**Computed values of electron affinity and ionisation energy for sheets that contain sulfur**

In the table that follows, 9 sheets that contain sulfur are listed together with their electron affinity and ionisation energy, as calculated with LDA in VASP. Relaxation of the crystal structures had been carried out with PBE before the present calculations were made.

```
crystal     electron affinity (eV)  ionisation energy (eV)
ZrSn3S8                      6.197                   6.789
NbInS4                       6.143                   6.314
MoS3                         5.561                   6.682
ZrHfS4                       5.521                   6.600
Hf3SeS5                      5.379                   6.310
Hf6TeSeS10                   5.314                   5.877
Hf3TeS5                      5.236                   5.338
Mo2SeS3                      4.383                   5.999
Mo2TeS3                      4.187                   5.651
```

A tendency is seen for the electron affinity to increase with the ionisation energy: crystals with a higher ionisation energy mostly show a larger electron affinity. Comparison of MoS3 with NbInS4 shows a departure from this pattern. The ionisation energy of MoS3 is higher (6.682 eV compared with 6.314 eV), whereas its electron affinity is smaller (5.561 eV compared with 6.143 eV). Among the crystals listed, ZrSn3S8 has the largest electron affinity, at 6.197 eV, whereas the smallest electron affinity, 4.187 eV, belongs to Mo2TeS3.